PBEsol+D3 calculations in GPAW give the electron affinity, minimum direct gap and ionisation energy shown below for 6 films with (110) faces. Prior to these runs, each structure was relaxed with PBE.

```
crystal,crystal structure,film,electron affinity (eV),minimum direct gap (eV),ionisation energy (eV)
LiBO2(110),I-42d,7.4 Å,0.61,6.00,6.362
Li2O(110),antifluorite,13.1 Å,1.39,3.48,4.875
SiO2(110),C222_1,4.4 Å,2.31,5.79,8.095
CuInS2(110),I-42d,5.9 Å,4.38,0.89,5.266
InCuSe2(110),I-42d,8.3 Å,4.49,0.57,5.062
GeSnO4(110),I4_1md,9.4 Å,6.52,1.45,7.969
```

Broadly, a crystal with a larger minimum direct gap has a smaller electron affinity. This does not hold for SiO2(110) and Li2O(110). Although SiO2(110) has the larger minimum direct gap (5.79 eV against 3.48 eV), its electron affinity of 2.31 eV is larger than the 1.39 eV of Li2O(110). GeSnO4(110) shows the largest electron affinity here (6.52 eV), while LiBO2(110) shows the smallest (0.61 eV).